Below you will find 13 point defects in crystals that contain silicon, together with their change in volume per atom and distance to the site's neighbours. These numbers were calculated using MACE 0.3.16 and MACE-MPA-0+D3(BJ).

| crystal | crystal structure | defect | change in volume (%) | mean distance to neighbours (Å) |
|---|---|---|---|---|
| CdCuAgSiS4 | I-4 | Sb-doped, cell of 32 atoms | 1.139 | 2.688 |
| MgSiAs2 | I-42d | Ga-doped, cell of 32 atoms | 1.137 | 2.436 |
| SiSeS | Pban | Br-doped, cell of 48 atoms | −1.527 | 2.423 |
| HfSi2SnO8 | I-4m2 | Ti-doped, cell of 48 atoms | −1.101 | 2.137 |
| Si3Ge3N8 | P-6 | S-doped, cell of 28 atoms | 4.365 | 2.112 |
| Si3SnO8 | Cmmm | Ag-doped, cell of 24 atoms | 7.239 | 2.068 |
| Si2CO6 | C2 | 25% Sb | 7.730 | 1.998 |
| SiC | R3m | 14.3% N | −0.779 | 1.929 |
| Al4SiO8 | C2/m | 6.25% N | 0.696 | 1.912 |
| TiSiO4 | F-43m | 25% Ta | 1.623 | 1.857 |
| Si2GeN4 | Cc | C-doped, cell of 28 atoms | 1.147 | 1.823 |
| SiGe2Sn3N8 | Pm | 6.25% C | −0.315 | 1.819 |
| Si2Ge3SnN8 | Pm | B-doped, cell of 28 atoms | −4.322 | 1.575 |

- The largest distance to the site's neighbours in this table is that of Sb-doped CdCuAgSiS4, 2.688 Å, while the smallest is that of B-doped Si2Ge3SnN8, 1.575 Å.
- There is no clear link between the distance to the site's neighbours and the change in volume per atom among these crystals.
- Although Ti-doped HfSi2SnO8 and S-doped Si3Ge3N8 are almost level in distance to the site's neighbours (2.137 Å against 2.112 Å), the change in volume per atom of Ti-doped HfSi2SnO8 is −1.101 % and that of S-doped Si3Ge3N8 is 4.365 %.